**Maximum gap near the Fermi level and substitution energy across a set of antimony-doped crystals**

These 11 antimony-doped crystals are listed with their maximum gap near the Fermi level and substitution energy, which we calculated with r2SCAN in VASP.

| crystal | crystal structure | defect | max. gap near the Fermi level (eV) | substitution energy (eV) |
|---|---|---|---|---|
| Al2SiGeO7 | Cm | Sb-doped, cell of 44 atoms | 1.787 | 7.303 |
| SrTiO3 | cubic perovskite | Sb-doped, cell of 35 atoms | 2.717 | 6.367 |
| Ba2MgWO6 | Fm-3m | Sb-doped, cell of 40 atoms | 0.548 | 7.127 |
| Si7Ge | P-43m | Sb-doped, cell of 32 atoms | 0.426 | 1.084 |
| ScN | P6_3/mmc | Sb-doped, cell of 32 atoms | 0.335 | 7.845 |
| ZrHfGe2O8 | I-4 | Sb-doped, cell of 24 atoms | 2.453 | 2.888 |
| Ba2HfPbO6 | Fm-3m | Sb-doped, cell of 40 atoms | 2.464 | -1.111 |
| Si5Ge6Sn | C2 | Sb-doped, cell of 48 atoms | 0.725 | 0.738 |
| HfSn3SeS7 | R3m | Sb-doped, cell of 48 atoms | 0.492 | 0.891 |
| ZnHgS2 | R3m | Sb-doped, cell of 28 atoms | 0.996 | 3.002 |
| GaN | wurtzite | Sb-doped, cell of 36 atoms | 1.267 | 4.861 |

In this table, maximum gap near the Fermi level and substitution energy show no clear relation. The mean maximum gap near the Fermi level is 1.994 eV for the 5 crystals that contain oxygen and 0.707 eV for all the others.

Same maximum gap near the Fermi level roughly, 2.453 eV for Sb-doped ZrHfGe2O8 and 2.464 eV for Sb-doped Ba2HfPbO6, but a clear gap in substitution energy, 2.888 eV against -1.111 eV. The largest maximum gap near the Fermi level belongs to Sb-doped SrTiO3, at 2.717 eV, and the smallest maximum gap near the Fermi level to Sb-doped ScN, at 0.335 eV. The defect energies are for neutral defects, with atoms exchanged with the pure elements.